**Formation energy and band gap across crystals of space group Cm that contain oxygen**

Formation energy and band gap, calculated with PBEsol in VASP, for 19 crystals of space group Cm that contain oxygen. Values are below. The mean atomic mass column comes from the formula, not from the calculations.

\begin{tabular}{lrrr}
\hline
crystal & formation energy (eV/atom) & mean atomic mass (u) & band gap (eV) \\
\hline
MgCu7O8 & -0.73 & 37 & 0.00 \\
Zn4S3O & -0.90 & 47 & 0.69 \\
ZnCoO2 & -1.03 & 39 & 0.00 \\
LaAs3O8 & -1.65 & 41 & 1.94 \\
Li4Sn2SO5 & -1.65 & 31 & 2.02 \\
CaZn3O4 & -1.80 & 38 & 1.30 \\
Mn2WSiO7 & -2.07 & 39 & 1.00 \\
CaVAsO6 & -2.20 & 29 & 2.23 \\
La4B2NO4 & -2.31 & 60 & 0.00 \\
BaTaNb2O6 & -2.37 & 60 & 0.00 \\
YAlGa2O6 & -2.60 & 35 & 2.95 \\
TaNb3O10 & -2.79 & 44 & 1.60 \\
YAl2GaO6 & -2.86 & 31 & 3.16 \\
Sc2AlGaSiO8 & -2.88 & 26 & 3.57 \\
La2TaSbO8 & -2.89 & 59 & 3.12 \\
Y2VGaO7 & -2.94 & 37 & 2.94 \\
Ba2Zr3HfSn2O12 & -2.98 & 58 & 2.86 \\
YSc2AlO6 & -3.38 & 30 & 3.70 \\
La3YO6 & -3.54 & 60 & 3.84 \\
\hline
\end{tabular}

The 5 crystals that contain yttrium average 3.32 eV in band gap. The others average 1.45 eV. As formation energy goes up, band gap mostly goes down. A few rows do not fit. LaAs3O8 and BaTaNb2O6 go against this. Formation energy: -1.65 eV/atom for LaAs3O8, -2.37 eV/atom for BaTaNb2O6. Band gap: 1.94 eV for LaAs3O8, 0.00 eV for BaTaNb2O6. So LaAs3O8 has the higher formation energy but the larger band gap.